## Band gap and mean nearest-neighbour distance of films with (11-20) faces

Below you will find 8 films with (11-20) faces with their band gap and mean nearest-neighbour distance, all of them computed with optB88-vdW in SIESTA 5.4.2.

```json
[
  {"crystal": "BaHfN2(11-20)", "crystal structure": "R3m", "film": "3.6 Å", "band gap (eV)": 1.0, "mean nearest-neighbour distance (Å)": 2.2537},
  {"crystal": "MgZnSe2(11-20)", "crystal structure": "–", "film": "8 Å, Se at the surface", "band gap (eV)": 2.5, "mean nearest-neighbour distance (Å)": 2.4889},
  {"crystal": "NiCu(11-20)", "crystal structure": "R-3m", "film": "7.4 Å", "band gap (eV)": 0.0, "mean nearest-neighbour distance (Å)": 2.4318},
  {"crystal": "NaBiS2(11-20)", "crystal structure": "R-3m", "film": "8.1 Å", "band gap (eV)": 1.7, "mean nearest-neighbour distance (Å)": 2.6858},
  {"crystal": "CsSbF6(11-20)", "crystal structure": "R-3", "film": "7.6 Å", "band gap (eV)": 4.4, "mean nearest-neighbour distance (Å)": 2.0917},
  {"crystal": "Si3C(11-20)", "crystal structure": "P3m1", "film": "6.8 Å", "band gap (eV)": 0.2, "mean nearest-neighbour distance (Å)": 2.0028},
  {"crystal": "Mg2Zn2TeSe3(11-20)", "crystal structure": "–", "film": "8 Å, Te at the surface", "band gap (eV)": 2.4, "mean nearest-neighbour distance (Å)": 2.5174},
  {"crystal": "MgPb3(11-20)", "crystal structure": "P-6m2", "film": "3.5 Å", "band gap (eV)": 0.0, "mean nearest-neighbour distance (Å)": 3.2046}
]
```

Of all the crystals here, MgPb3(11-20) has the largest mean nearest-neighbour distance (3.2046 Å), while Si3C(11-20) has the smallest (2.0028 Å). In this table, the band gap and the mean nearest-neighbour distance are not related in any clear way.